The table lists substitution energy and distance to the site's neighbours for 16 point defects in crystals that contain titanium, calculated with PBE+D3(BJ) in the unnamed code.

| crystal | crystal structure | defect | substitution energy (eV) | mean distance to neighbours (Å) |
|---|---|---|---|---|
| TiSnSeS3 | P3m1 | Sb-doped, +1.6% biaxial strain in the (0001) plane, cell of 24 atoms | 2.0 | 2.94 |
| TiPdMoS6 | Cm | Sb-doped, cell of 45 atoms | 0.8 | 2.82 |
| Ti4Te3Se3S2 | P3m1 | As-doped, cell of 36 atoms | 1.1 | 2.70 |
| TiPtSe4 | P-3m1 | Sb-doped, cell of 36 atoms | 0.9 | 2.68 |
| Hf2TiSe6 | P-3m1 | Sc-doped, cell of 36 atoms | -0.8 | 2.66 |
| ZrTiSe2S2 | P3m1 | P-doped, cell of 36 atoms | 2.4 | 2.58 |
| TiS3 | P2_1/m | P-doped, cell of 32 atoms | 2.1 | 2.57 |
| TiSn2Se3S3 | P3m1 | Ga-doped, cell of 36 atoms | 0.3 | 2.56 |
| Hf3TiSe3S5 | P3m1 | Nb-doped, cell of 48 atoms | 1.0 | 2.55 |
| Ti4Se7S | Pm | As-doped, cell of 48 atoms | 1.2 | 2.53 |
| Ti3Te2Se4 | P-3m1 | As-doped, cell of 36 atoms | 0.6 | 2.53 |
| TiReMo2S8 | Pmm2 | Se-doped, cell of 24 atoms | 0.5 | 2.53 |
| TiTaMo2S8 | Pmm2 | Cl-doped, cell of 48 atoms | -0.9 | 2.49 |
| HfTiCl8 | P2 | Nb-doped, cell of 40 atoms | 1.9 | 2.44 |
| Ti2BrN2Cl | Pmm2 | S-doped, cell of 24 atoms | 2.1 | 2.41 |
| Zr2TiSnN4Cl4 | Fmm2 | Ta-doped, cell of 36 atoms | 1.4 | 2.02 |

Sb-doped TiSnSeS3 has the largest distance to the site's neighbours in the table (2.94 Å), Ta-doped Zr2TiSnN4Cl4 the smallest (2.02 Å). In this table, distance to the site's neighbours does not follow substitution energy in any clear way. Mean distance to the site's neighbours: 2.29 Å for the 3 crystals that contain chlorine, 2.63 Å for the rest. Defect energies are for neutral defects, with atoms exchanged with the pure elements.